# Computed band gaps for a set of crystals of space group R3m

We calculate the band gaps of 9 crystals of space group R3m with G0W0@LDA, using ABINIT, and collect the results in the table below. You start from structures that were already relaxed with PBEsol. Unlike the other columns, the mean atomic mass comes from the chemical formula, not from a calculation.

```
crystal  band gap (eV)  mean atomic mass (u)
SrHfO3             5.8                  62.8
SrZrO3             5.4                  45.4
LiNbO3             4.4                  29.6
CaTiO3             4.1                  27.2
NaNbO3             3.8                  32.8
MgTiO3             3.7                  24.0
KNbO3              3.6                  36.0
PbTiO3             3.6                  60.6
SrTiO3             3.5                  36.7
```

The band gap goes up and down with no clear dependence on the mean atomic mass. If you average the band gap over the 3 crystals that contain strontium, you get 4.9 eV. For the remaining crystals you get 3.9 eV.